### Films with (001) faces, computed mean nearest-neighbour distance and work function

Below are 10 films with (001) faces. For each, mean nearest-neighbour distance and work function were calculated with PBEsol, using SIESTA.

| crystal | crystal structure | film | mean nearest-neighbour distance (Å) | work function (eV) |
|---|---|---|---|---|
| ZrPt(001) | – | 8 Å, Pt at the surface | 2.682 | 3.662 |
| TaW3Mo2(001) | – | 13 Å, Ta at the surface | 2.696 | 4.538 |
| Si(001) | I4_1/amd | 9.8 Å | 2.434 | 4.246 |
| ReW3Mo2(001) | – | 13 Å, Re at the surface | 2.668 | 4.719 |
| Nb3Au2(001) | I4/mmm | 22.7 Å | 2.821 | 4.378 |
| Pt(001) | fcc | 11.7 Å | 2.743 | 5.628 |
| Au3Pd4Sn8(001) | – | 10 Å, Pd at the surface | 2.639 | 4.476 |
| YS(001) | – | 11 Å, Y at the surface | 2.690 | 2.272 |
| Nb(001) | bcc | 19.6 Å | 2.797 | 3.108 |
| RuO2(001) | rutile | 4.7 Å | 1.868 | 4.263 |

The mean nearest-neighbour distance and the work function show no clear relation in this table.